The table lists the band gap, width of the top valence band and volume per atom of 8 crystals of four elements, as calculated with r2SCAN in the unnamed code.

| crystal | structure | band gap (eV) | top valence band width (eV) | volume per atom (Å³) |
|---|---|---|---|---|
| BaMg2FeH8 | P-3m1 | 1.9 | 0.5 | 10.3 |
| InGaZnO4 | R3m | 1.8 | 0.6 | 11.6 |
| KTlS2O8 | R32 | 2.7 | 0.3 | 14.1 |
| RbScS2O8 | P-3m1 | 4.8 | 0.3 | 15.9 |
| CaAlSiH | P3m1 | 0.6 | 2.0 | 17.4 |
| Rb2InAgF6 | Fm-3m | 2.4 | 0.3 | 17.7 |
| Cu2ZnSnS4 | I-4 | 0.5 | 0.9 | 19.8 |
| Cs2AgBiBr6 | Fm-3m | 1.7 | 1.2 | 36.5 |

In general, the width of the top valence band is smaller where the band gap is larger. One exception is given by CaAlSiH and Cu2ZnSnS4, with values of band gap of 0.6 eV and 0.5 eV and values of width of the top valence band of 2.0 eV and 0.9 eV. Here the crystal with the larger band gap, CaAlSiH, has the larger width of the top valence band. Averaged over the 3 crystals that contain oxygen, the width of the top valence band is 0.4 eV. The remaining crystals average 1.0 eV.